The 11 crystals of space group P2/m that contain nitrogen in the table were treated with MACE-MPA-0 in MACE 0.3.16, and their lattice parameter b and lattice parameter a are given as calculated.

```
crystal	b (Å)	a (Å)
Li5NCl2	3.629	6.73
Y2ScInN4	3.383	5.79
Hf2TiCrN4	3.139	5.23
HfTiNb2N4	3.098	5.34
HfTiCr2N4	3.078	5.03
TiCr2MoN4	2.962	4.96
ZrMo3N4	2.925	5.07
HfMo3N4	2.924	5.04
ZrWMo2N4	2.911	5.05
TiMo3N4	2.854	4.95
NbCrMo2N4	2.841	4.95
```

Crystals with a larger lattice parameter a tend to have a larger lattice parameter b as well. One departure from this trend concerns ZrWMo2N4 and TiCr2MoN4. Although the lattice parameter a of ZrWMo2N4 is larger (5.05 Å versus 4.96 Å), its lattice parameter b is smaller (2.911 Å versus 2.962 Å).

ZrMo3N4 and HfTiCr2N4 also break the trend: the lattice parameter a of ZrMo3N4 is larger, at 5.07 Å compared with 5.03 Å, yet its lattice parameter b is smaller, at 2.925 Å compared with 3.078 Å. Among these crystals, the lattice parameter b is largest for Li5NCl2 (3.629 Å) and smallest for NbCrMo2N4 (2.841 Å). The lattice parameter b shows no steady trend down the group in TiMo3N4 2.854 Å, ZrMo3N4 2.925 Å, HfMo3N4 2.924 Å. Averaged over the 6 crystals that contain molybdenum, the lattice parameter b is 2.903 Å, against 3.265 Å for the rest.